Table of effective hole mass and ionisation energy: sheets that contain sulfur

This table covers 9 sheets that contain sulfur. Their effective hole mass and ionisation energy come from rVV10 calculations run in the unnamed code.

```
crystal             form  hole mass (mₑ)  ionisation energy (eV)
SnS2        single layer            0.49                   6.927
GeS             2 layers            1.52                   5.124
ZrHf2Se4S2      2 layers            0.21                   5.848
MoS2            2 layers            1.03                   5.629
In2SiS3         3 layers            2.32                   4.944
InSbS           4 layers            3.51                   5.268
InS             4 layers            2.63                   6.005
Pt2Sn3S10       2 layers            1.13                   6.359
Ge2SeS          2 layers            0.59                   4.908
```

Of all entries, SnS2 reaches the highest ionisation energy (6.927 eV) and Ge2SeS the lowest (4.908 eV). Across the table, the effective hole mass says little about the ionisation energy.